The table lists 13 films with (110) faces with their maximum atomic spin moment, density of states near the Fermi level and work function, calculated with RPBE in SIESTA. A relaxation with PBEsol preceded these calculations and fixed the structures.

```
crystal	crystal structure	film	max. spin moment of an atom (μB)	DOS within 0.2 eV of the Fermi level (states/eV per atom)	work function (eV)
FeRh(110)	CsCl type	8.4 Å	3.242	0.75	4.4
FeNi(110)	P4/mmm	8.8 Å	3.032	0.82	4.0
Co4Rh(110)	I4/m	7.9 Å	2.035	1.17	3.7
MnInNi2(110)	Heusler	8.4 Å	3.988	0.66	4.1
FeNiPt2(110)	Pmmm	8.6 Å	3.234	1.03	4.8
GaFeCo2(110)	–	8 Å, Ga at the surface	2.735	0.54	4.4
FeNiB2(110)	Amm2	6.2 Å	1.315	0.49	5.1
CrN(110)	rock salt	4.3 Å	2.518	0.69	4.3
Mn2CdSi(110)	P4/mmm	3.9 Å	3.215	0.72	4.0
FeCo(110)	–	8 Å, Fe at the surface	2.901	0.60	4.5
MnNi2Sn(110)	Heusler	8.4 Å	3.901	0.61	4.0
Ni(110)	fcc	18.4 Å	0.777	1.67	3.8
CoMoSi(110)	half-Heusler	5.8 Å	0.005	0.59	4.4
```

No clear link between maximum atomic spin moment and density of states near the Fermi level can be seen in these values. Of the crystals listed, 3 contain manganese. Their mean maximum atomic spin moment is 3.701 μB, compared with 2.179 μB for the others. Among these crystals, CoMoSi(110) has the smallest maximum atomic spin moment, 0.005 μB, while that of MnInNi2(110) is largest, 3.988 μB.